Summary of volume per atom and minimum optical phonon frequency for crystals of space group P-31m

Calculations with PBEsol, carried out in the unnamed code, provide the volume per atom and minimum optical phonon frequency of the 10 crystals of space group P-31m listed below. The values of mean atomic mass were taken from the formulas and are not outputs of the calculations.

| crystal | volume per atom (Å³) | min. optical phonon at Γ (cm⁻¹) | mean atomic mass (u) |
|---|---|---|---|
| Fe2Ir7 | 13.4 | 89.48 | 161.9 |
| Pd2Ir7 | 14.1 | 84.58 | 173.2 |
| Ti6NO2 | 11.8 | 172.93 | 37.0 |
| SrRu2O6 | 13.4 | 105.00 | 42.9 |
| PbSb2O6 | 14.7 | 75.09 | 60.7 |
| Co7Ni2 | 10.4 | 133.18 | 58.9 |
| Mg5ZnTe6 | 25.3 | 42.70 | 79.4 |
| Mn2Ir7 | 13.4 | 87.26 | 161.7 |
| Zn2Al7 | 15.8 | 94.39 | 35.5 |
| Ag2Au7 | 16.9 | 45.47 | 177.2 |

The largest volume per atom in the table belongs to Mg5ZnTe6 (25.3 Å³). The smallest belongs to Co7Ni2 (10.4 Å³). The data indicate that volume per atom and minimum optical phonon frequency tend to move in opposite directions. A larger volume per atom is mostly accompanied by a lower minimum optical phonon frequency. This does not hold for Zn2Al7 and Pd2Ir7. The volume per atom is 15.8 Å³ for Zn2Al7 and 14.1 Å³ for Pd2Ir7, whereas the minimum optical phonon frequency is 94.39 cm⁻¹ for Zn2Al7 and 84.58 cm⁻¹ for Pd2Ir7, so that the minimum optical phonon frequency of Zn2Al7 is higher.